# Table of band gap, formation energy and lattice parameter a for crystals of space group P4mm

Calculations with r2SCAN+D3(BJ) in VASP 6.6.1 gave the band gap, formation energy and lattice parameter a of 14 crystals of space group P4mm, which are collected in the table below.

| crystal | band gap (eV) | formation energy (eV/atom) | a (Å) |
|---|---|---|---|
| ZnCu2SnO4 | 0.0 | -0.917 | 3.830 |
| CuSnO2 | 0.0 | -0.925 | 3.793 |
| CdCuSnO3 | 0.0 | -0.944 | 3.804 |
| MgTiSe3 | 0.9 | -0.970 | 4.942 |
| ZnCdSnO3 | 0.0 | -1.104 | 3.993 |
| MgTiS3 | 1.2 | -1.267 | 4.687 |
| CuSn5O6 | 0.0 | -1.268 | 3.800 |
| CdSn5O6 | 0.0 | -1.304 | 3.820 |
| ZnSn5O6 | 0.6 | -1.375 | 3.819 |
| MgCdSnO3 | 0.0 | -1.549 | 4.003 |
| MgSn5O6 | 0.6 | -1.599 | 3.820 |
| MgZnSn2O4 | 1.5 | -1.700 | 3.842 |
| SrSnO2 | 1.5 | -2.193 | 4.092 |
| MgTiO3 | 3.4 | -3.043 | 3.685 |

The formation energy ranged from -3.043 eV/atom for MgTiO3 to -0.917 eV/atom for ZnCu2SnO4. The band gap and the formation energy generally moved in opposite directions: a larger band gap mostly went with a lower formation energy. This tendency did not hold for MgTiSe3 and MgCdSnO3. Although MgTiSe3 had the larger band gap (0.9 eV against 0.0 eV), its formation energy of -0.970 eV/atom was higher than the -1.549 eV/atom of MgCdSnO3. A mean formation energy of -1.014 eV/atom was found for the 4 crystals that contain copper, against -1.610 eV/atom for the rest.